# Crystals of space group C2/m: volume per atom and band gap

Calculations with AM05 in SIESTA 5.4.2 gave the volume per atom and band gap shown here for 8 crystals of space group C2/m. Mean atomic masses are taken from the formulas, not from the calculations.

```
crystal  mean atomic mass (u)  volume per atom (Å³)  band gap (eV)
Zn13Fe                  64.70                13.254           0.00
NbAs2                   80.92                17.846           0.00
AgBiO2                  87.21                18.505           0.95
AgSbO2                  65.41                17.297           1.52
Mn2P2O7                 25.80                11.372           1.75
AgAsO2                  53.70                15.315           1.78
Nb2O5                   37.97                13.982           1.97
Al2O3                   20.39                 9.485           4.44
```

The series AgAsO2 1.78 eV, AgSbO2 1.52 eV, AgBiO2 0.95 eV shows the band gap falling at each step as the varied element moves down its group. The table shows a tendency for the band gap to be smaller in crystals whose mean atomic mass is higher. Against the trend, AgBiO2, although its mean atomic mass (87.21 u) is higher than that of Zn13Fe (64.70 u), has a band gap of 0.95 eV, which is larger than the 0.00 eV of Zn13Fe.